For 13 nitrogen-doped crystals, the table gives the change in volume per atom and distance to the site's neighbours. These are calculated values, obtained with PET-OMat-S+D3(BJ) in UPET.

```
crystal     crystal structure                                                              defect  change in volume (%)  mean distance to neighbours (Å)
SiC                    P6_3mc                                           N-doped, cell of 32 atoms                  -0.9                           1.9055
SrTiO3       cubic perovskite                                           N-doped, cell of 40 atoms                   0.5                           1.9186
MnO2                   P4_2nm                                           N-doped, cell of 36 atoms                   0.3                           1.9199
Si4SnC5                 I-4m2                                           N-doped, cell of 50 atoms                  -0.5                           1.9262
Al2Ga2GeO8               C2/m                                           N-doped, cell of 26 atoms                   0.7                           1.9320
Li2GeO3                Cmc2_1                                           N-doped, cell of 36 atoms                   0.7                           1.9424
ScAlIn2O6               P-6m2                                           N-doped, cell of 30 atoms                   0.5                           1.9791
W3MoS8                   Pmm2                                           N-doped, cell of 24 atoms                  -1.0                           2.0180
WSeS                   P6_3mc                                           N-doped, cell of 24 atoms                  -1.3                           2.0393
ZnCdSeS                  Pmm2                                           N-doped, cell of 32 atoms                  -2.7                           2.0660
Mg3ZnO4                P4/mmm  N-doped, +1.6% biaxial strain in the (001) plane, cell of 32 atoms                   0.0                           2.1092
Zr3GeO8                  Cmmm                                           N-doped, cell of 24 atoms                   0.8                           2.1229
Cd4SeS3                   R3m                                           N-doped, cell of 32 atoms                  -2.4                           2.1900
```

Across the table, the change in volume per atom does not follow the distance to the site's neighbours in any obvious way. The mean distance to the site's neighbours is 2.0984 Å for the 3 crystals that contain selenium and 1.9774 Å for all others. The distance to the site's neighbours is largest for N-doped Cd4SeS3, with 2.1900 Å, and smallest for N-doped SiC, with 1.9055 Å.